Values: maximum shift of a host atom and maximum atomic spin moment of 10 hydrogen interstitials in crystals that contain oxygen, obtained from PBEsol calculations run in VASP 6.6.1.

```
crystal,crystal structure,defect,max. shift of a host atom (Å),max. spin moment of an atom (μB)
MgNiO2,R-3m,"H interstitial, cell of 29 atoms",0.26,1.522
YVO4,I4_1/amd,"H interstitial, cell of 37 atoms",0.47,0.622
LiLa4AuO8,Cmmm,"H interstitial, cell of 29 atoms",0.35,0.410
SiO2,P4_12_12,"H interstitial, cell of 25 atoms",0.03,0.365
TaVO5,Pnma,"H interstitial, cell of 29 atoms",0.02,0.360
ZrTiO4,I4_1/a,"H interstitial, cell of 25 atoms",0.27,0.355
LiBO2,I-42d,"H interstitial, cell of 33 atoms",0.19,0.338
MgZnAl4O8,F-43m,"H interstitial, cell of 29 atoms",0.05,0.297
MgO,rock salt,"H interstitial, cell of 55 atoms",0.10,0.272
YAlO3,R32,"H interstitial, cell of 41 atoms",1.08,0.270
```

The maximum shift of a host atom ranges from 0.02 Å for the H interstitial in TaVO5 to 1.08 Å for the H interstitial in YAlO3. The maximum atomic spin moment does not follow the maximum shift of a host atom in any clear way here.